Films with (001) faces: electron affinity and band gap

Table below has 9 films with (001) faces. Columns: electron affinity and band gap. All values calculated with r2SCAN in VASP 6.6.1.

| crystal | crystal structure | film | electron affinity (eV) | band gap (eV) |
|---|---|---|---|---|
| MoPbO4(001) | I4_1/a | 9.0 Å | 4.4 | 2.8 |
| AlGaInN3(001) | P2_1 | 9.8 Å | 4.3 | 2.0 |
| MgNiO2(001) | – | 8 Å, Ni at the surface | 3.6 | 0.7 |
| MgZnO2(001) | – | 8 Å, Zn at the surface | 3.1 | 1.9 |
| PbS(001) | rock salt | 11.9 Å | 2.9 | 1.8 |
| NaBrO3(001) | P2_13 | 10.0 Å | 2.1 | 5.0 |
| PbF2(001) | P4_12_12 | 6.0 Å | 1.7 | 4.6 |
| AlN(001) | rock salt | 4.0 Å | 1.6 | 3.5 |
| BeO(001) | P4_2/mnm | 8.1 Å | 1.1 | 6.2 |

Most crystals here follow one pattern. The larger the band gap, the smaller the electron affinity. A few break it. Compare MoPbO4(001) and PbS(001). MoPbO4(001) has the larger band gap, 2.8 eV against 1.8 eV. But its electron affinity is larger, 4.4 eV against 2.9 eV. For electron affinity, MoPbO4(001) is at the top with 4.4 eV and BeO(001) at the bottom with 1.1 eV.